# Table of formation energy, maximum zone-centre phonon frequency without LO shift, density and Young's modulus for a set of crystals of space group Amm2

For 11 crystals of space group Amm2, the formation energy, maximum zone-centre phonon frequency without LO shift, density and Young's modulus have been calculated with MACE-MPA-0+D3(BJ), using MACE. The results are collected in the table below.

```
crystal	formation energy (eV/atom)	max. phonon at Γ, no LO shift (cm⁻¹)	density (g/cm³)	Young's modulus (GPa)
Ba3Ti2SnO9	-3.03	700.9	6.296	197
RbScHf2O6	-3.32	800.0	6.929	181
KScHf2O6	-3.34	802.1	6.457	177
Sc4ZrHfO10	-3.73	726.9	4.641	174
MgSiP2O8	-2.50	1229.1	3.280	172
Sr2ZrSnO6	-2.95	761.6	5.677	166
CsScHf2O6	-3.27	767.7	7.317	160
SrZr2PbO6	-3.07	742.3	6.574	160
ZnSiO3	-2.34	959.8	3.553	117
MgZn2CdO4	-1.73	565.0	5.019	66
ZnSn3O4	-1.38	494.6	5.605	43
```

Among all entries, the Young's modulus is highest for Ba3Ti2SnO9, with 197 GPa, and lowest for ZnSn3O4, with 43 GPa. On the whole, Young's modulus and formation energy move in opposite directions across the table, although individual crystals depart from this. The comparison of Ba3Ti2SnO9 with Sc4ZrHfO10 runs against this tendency. Although the Young's modulus of Ba3Ti2SnO9 is higher, at 197 GPa compared with 174 GPa, its formation energy of -3.03 eV/atom is higher than the -3.73 eV/atom of Sc4ZrHfO10.